Using the unnamed code at the PBE+D3(BJ) level, we obtain the mean nearest-neighbour distance and band gap of 8 crystals that contain antimony, listed in the table.

```
crystal    structure  mean nearest-neighbour distance (Å)  band gap (eV)
BiSb5Te9          Cm                                 3.03          0.000
Y2Bi2SbCl       P3m1                                 3.03          0.000
AgSbCl4         C2/m                                 2.68          1.636
Sb2Se3          C2/m                                 2.66          0.167
Bi3SbTe6          Cm                                 3.07          0.171
Co5SbO12        C2/m                                 1.90          0.000
BiSb2I2Cl     Pmc2_1                                 2.96          0.000
Sb4Te3Se3         Cm                                 2.88          0.149
```

We find no clear connection between the mean nearest-neighbour distance and the band gap here. The mean nearest-neighbour distance is largest for Bi3SbTe6, at 3.07 Å, and smallest for Co5SbO12, at 1.90 Å. AgSbCl4 and Sb2Se3 have nearly the same mean nearest-neighbour distance (2.68 Å and 2.66 Å), but clearly different values of the band gap (1.636 eV and 0.167 eV).